The table lists the volume per atom, maximum zone-centre phonon frequency without LO shift and formation energy of 17 crystals of three elements, calculated with PET-OMat-S in UPET 0.3.1. The mean atomic mass is not a result of the calculations. It follows directly from the formula.

| crystal | structure | volume per atom (Å³) | mean atomic mass (u) | max. phonon at Γ, no LO shift (cm⁻¹) | formation energy (eV/atom) |
|---|---|---|---|---|---|
| GeSnPb14 | P-42m | 41.685 | 193.26 | 153.10 | 0.2740 |
| CoNiW2 | P4/mmm | 13.473 | 121.33 | 227.40 | 0.2326 |
| Fe3CoPd2 | P3m1 | 13.011 | 73.22 | 250.04 | 0.0655 |
| NiPdB2 | Pmn2_1 | 9.367 | 46.68 | 758.98 | -0.0798 |
| FePd4Pt3 | I4/mmm | 15.097 | 133.35 | 219.14 | -0.0928 |
| Ni3IrSn4 | R3m | 17.493 | 105.39 | 216.36 | -0.1034 |
| Ge3Se2S | I4/mmm | 21.918 | 67.98 | 164.89 | -0.1944 |
| GeBi2S4 | I-4m2 | 25.111 | 88.40 | 221.90 | -0.2060 |
| Zn2TeSe | P-6m2 | 21.820 | 84.33 | 161.34 | -0.2502 |
| NiRuGe2 | P2_1 | 13.762 | 76.26 | 278.02 | -0.2532 |
| NbRuSi2 | I-4m2 | 14.475 | 62.54 | 366.22 | -0.2841 |
| Ta3NbSi4 | Pmm2 | 16.137 | 93.51 | 392.00 | -0.2970 |
| Al2GaAs3 | Imm2 | 23.633 | 58.08 | 348.54 | -0.4300 |
| CaCuP | P6_3/mmc | 18.503 | 44.87 | 285.86 | -0.8770 |
| HoPtSb | half-Heusler | 23.887 | 160.59 | 142.87 | -1.2101 |
| ZrTi7N8 | C2/m | 9.963 | 33.65 | 616.02 | -1.7619 |
| Zr3Hf2N5 | C2/m | 11.951 | 70.07 | 502.32 | -1.8218 |

- Looking at the maximum zone-centre phonon frequency without LO shift column, the highest value belongs to NiPdB2 (758.98 cm⁻¹) and the lowest to HoPtSb (142.87 cm⁻¹).
- A higher maximum zone-centre phonon frequency without LO shift mostly goes with a smaller volume per atom in this table.
- The tendency does not hold for Al2GaAs3 and FePd4Pt3: Al2GaAs3 has the higher maximum zone-centre phonon frequency without LO shift, 348.54 cm⁻¹ against 219.14 cm⁻¹, but a larger volume per atom, 23.633 Å³ against 15.097 Å³.